**Calculated density of states near the Fermi level, degree of spin polarisation near the Fermi level and maximum atomic spin moment of crystals of four elements**

Runs with AM05 in SIESTA give the density of states near the Fermi level, degree of spin polarisation near the Fermi level and maximum atomic spin moment of 9 crystals of four elements shown below. Structure relaxation precedes these calculations and uses PBE.

```
crystal      structure  DOS within 0.2 eV of the Fermi level (states/eV per atom)  degree of spin polarisation (%)  max. spin moment of an atom (μB)
BaLaCo2O6       P4/mmm                                                       0.83                            76.01                             1.760
VCrCN              R3m                                                       0.73                            44.22                             1.683
NiAu2Pd2Pt3       Fmm2                                                       1.44                            41.73                             0.779
CaFe2PbO6       P4/mmm                                                       0.22                            23.05                             2.928
CrSbPO          P4/nmm                                                       0.48                             5.73                             1.957
K2MoBr3Cl3         R3m                                                       0.62                           100.00                             1.711
Ca2TaRuO6         I4/m                                                       0.40                            85.51                             0.730
Co3Pd3Si2Ge        P-6                                                       0.97                            47.77                             0.597
Mn2Fe2Ni3Pd       Pmmm                                                       1.10                            46.40                             3.226
```

The density of states near the Fermi level is highest for NiAu2Pd2Pt3, at 1.44 states/eV per atom, and lowest for CaFe2PbO6, at 0.22 states/eV per atom. In this set, maximum atomic spin moments do not follow densities of states near the Fermi level in any clear way.